## Crystals of two elements and their mean nearest-neighbour distance, elastic constant C44, Debye temperature and elastic constant C11

We calculated the mean nearest-neighbour distance, elastic constant C44, Debye temperature and elastic constant C11 of 6 crystals of two elements at the r2SCAN+D3(BJ) level with GPAW. The values are listed in the table below.

```
crystal,structure,mean nearest-neighbour distance (Å),C44 (GPa),elastic Debye temperature (K),C11 (GPa)
AlP,wurtzite,2.3618,41,557.55,166.30
ZnSe,wurtzite,2.4332,25,280.50,111.05
GaAs,wurtzite,2.4449,38,347.61,146.09
CaB6,Pm-3m,1.8591,47,941.01,459.91
InP,wurtzite,2.5410,28,302.76,120.79
BP,wurtzite,1.9524,145,1107.01,435.28
```

InP shows the largest mean nearest-neighbour distance of all entries, 2.5410 Å. At the other end of the range lies CaB6, with 1.8591 Å. There is a general tendency for the elastic constant C11 to decrease as the mean nearest-neighbour distance increases. A comparison of GaAs and ZnSe runs against this tendency. GaAs has the larger mean nearest-neighbour distance of the two (2.4449 Å against 2.4332 Å), while its elastic constant C11 (146.09 GPa) is higher than that of ZnSe (111.05 GPa).